Calculations with r2SCAN in the unnamed plane-wave code gave the mean nearest-neighbour distance and density of states near the Fermi level shown below for 11 films with (001) faces.

| crystal | crystal structure | film | mean nearest-neighbour distance (Å) | DOS within 0.2 eV of the Fermi level (states/eV per atom) |
|---|---|---|---|---|
| TiSe(001) | Pnma | 12.5 Å | 2.54 | 0.7 |
| InAuSn(001) | C2/m | 11.6 Å | 2.81 | 0.4 |
| Ni3Sn2(001) | Pnma | 4.1 Å | 2.46 | 0.8 |
| CuAsS(001) | Pnma | 5.4 Å | 2.16 | 0.3 |
| Ti(001) | fcc | 18.3 Å | 2.85 | 1.8 |
| TiAl4Mo(001) | C2/m | 18.1 Å | 2.65 | 0.4 |
| CoNiSiGe(001) | P2_1/m | 5.9 Å | 2.25 | 0.5 |
| TiSi2(001) | Fddd | 6.4 Å | 2.53 | 0.8 |
| NiSi(001) | P2_13 | 13.4 Å | 2.31 | 0.3 |
| Ti2AlO5(001) | Cmcm | 19.3 Å | 1.86 | 0.5 |
| W2MoSi6(001) | C2/m | 17.9 Å | 2.55 | 0.3 |

The extremes of mean nearest-neighbour distance are 2.85 Å for Ti(001) and 1.86 Å for Ti2AlO5(001). In this table, the mean nearest-neighbour distance and the density of states near the Fermi level show no clear relation.